# Results for crystals that contain vanadium: density of states near the Fermi level, net spin moment per atom and degree of spin polarisation near the Fermi level

For 6 crystals that contain vanadium, density of states near the Fermi level, net spin moment per atom and degree of spin polarisation near the Fermi level were calculated with r2SCAN+rVV10 in VASP and are given in the table. The structures used here came from an earlier relaxation with r2SCAN+D3(BJ). Mean atomic masses were taken from the formulas and were not a result of the calculations.

| crystal | DOS within 0.2 eV of the Fermi level (states/eV per atom) | net moment per atom (μB) | mean atomic mass (u) | degree of spin polarisation (%) |
|---|---|---|---|---|
| VReTe2S2 (P-6m2) | 0.3 | 0.19 | 92.7 | 17 |
| VS2 (P6_3/mmc) | 0.2 | 0.32 | 38.4 | 54 |
| VSnSe4 (P2/m) | 0.5 | 0.18 | 80.9 | 62 |
| VTe2 (CdI2 type) | 0.7 | 0.43 | 102.0 | 74 |
| VSnSe2S2 (P3m1) | 0.3 | 0.17 | 65.3 | 75 |
| VP2S6 (R3) | 0.3 | 0.11 | 33.9 | 100 |

At the top of the range in net spin moment per atom stood VTe2 with 0.43 μB, and at the bottom VP2S6 with 0.11 μB. A tendency showed between mean atomic mass and net spin moment per atom: the two mostly rose together. Against this tendency, VSnSe4 had a higher mean atomic mass than VS2 (80.9 u and 38.4 u) but a smaller net spin moment per atom (0.18 μB and 0.32 μB).